I calculated the band gaps of 16 crystals that contain oxygen with MS2 in VASP, and the table below lists the results. Before these calculations I relaxed the structures with r2SCAN. I did not calculate the mean atomic mass. It comes from the chemical formula alone.

```
crystal       structure  mean atomic mass (u)  band gap (eV)
SiO2           P4_12_12                  20.0          6.088
RuSi3O8            Immm                  26.1          0.429
Ti2MnO4          spinel                  30.7          0.000
Cr2CoO4          spinel                  32.4          2.025
ZnGa2GeO6         P-6m2                  37.3          0.000
TaNb2PO10            Pm                  39.8          1.877
ZrO2           P4_2/mnm                  41.1          3.887
Zr2HfTiO8           P-1                  44.7          2.827
Zn2SnO4            Pbam                  44.8          1.504
BaCaZr2O6        P4/mmm                  45.6          3.555
IrMoO5             Pmma                  52.6          0.000
ZrHfO4         P2_12_12                  55.6          4.681
HfIn2Cu2SnO8       Imm2                  55.9          0.000
Hf3SnO8            C222                  65.2          4.457
La4BiSbO4        P4/nmm                  95.0          0.000
La2BiO2          I4/mmm                 103.8          0.000
```

The mean atomic mass hardly differs between ZrHfO4 (55.6 u) and HfIn2Cu2SnO8 (55.9 u), while the band gap does, 4.681 eV against 0.000 eV. As far as I can tell, the mean atomic mass and the band gap vary independently in this table. For the 4 entries that contain zirconium, the mean band gap comes to 3.737 eV, compared with 1.365 eV for all others.